This table contains calculated values of lattice parameter c, lattice parameter b, formation energy and band gap for 6 crystals of space group Pmn2_1 that contain arsenic. All calculations were done in CP2K using PBEsol.

| crystal | c (Å) | b (Å) | formation energy (eV/atom) | band gap (eV) |
|---|---|---|---|---|
| Ga2AsP | 6.4684 | 6.80 | −0.3207 | 0.69 |
| Al2AsP | 6.4915 | 6.85 | −0.4717 | 1.55 |
| In2AsP | 6.9691 | 7.36 | −0.1633 | 0.00 |
| AlInAs2 | 5.9149 | 8.39 | −0.2952 | 0.44 |
| In2SbAs | 6.3189 | 9.02 | −0.1175 | 0.00 |
| AlSbAs2 | 5.3274 | 10.37 | −0.0763 | 0.33 |

With 10.37 Å, AlSbAs2 has the largest lattice parameter b in the table, while Ga2AsP has the smallest, 6.80 Å. The lattice parameter b and the formation energy tend to increase together: crystals with a larger lattice parameter b mostly have a higher formation energy.

This does not hold for Al2AsP and Ga2AsP: Al2AsP has the larger lattice parameter b of the two, 6.85 Å compared with 6.80 Å, while its formation energy of −0.4717 eV/atom is lower than the −0.3207 eV/atom of Ga2AsP. Separating the 3 crystals that contain phosphorus from the others gives mean lattice parameters b of 7.00 Å and 9.26 Å, respectively. The lattice parameter b does not change monotonically along Al2AsP 6.85 Å, Ga2AsP 6.80 Å, In2AsP 7.36 Å, although only one element is replaced by the members of its group.